We start from 6 crystals that contain titanium. For each of them the table gives the basal-plane phonon-limited resistivity at 300 K, Debye temperature and volume per atom, calculated at the PBEsol level with the unnamed code.

| crystal | basal-plane phonon-limited resistivity at 300 K (μΩ cm) | elastic Debye temperature (K) | volume per atom (Å³) |
|---|---|---|---|
| Ti2InGe (P6_3/mmc) | 40 | 342 | 18.8 |
| TiH2 (I4/mmm) | 24 | 450 | 7.0 |
| TiCuRuW (P4mm) | 15 | 395 | 14.1 |
| TiNbN2 (P-3m1) | 61 | 749 | 9.9 |
| HfTiC2 (I4_1/amd) | 18 | 651 | 11.1 |
| TiNb2 (CdI2 type) | 64 | 298 | 17.1 |

No crystal in the table exceeds Ti2InGe in volume per atom (18.8 Å³), and none falls below TiH2 (7.0 Å³). Compare the Debye temperature with the volume per atom: where the first is higher, the second is usually smaller. Compare Ti2InGe with TiNb2. Although Ti2InGe has the higher Debye temperature of the two (342 K against 298 K), its volume per atom of 18.8 Å³ is larger than the 17.1 Å³ of TiNb2.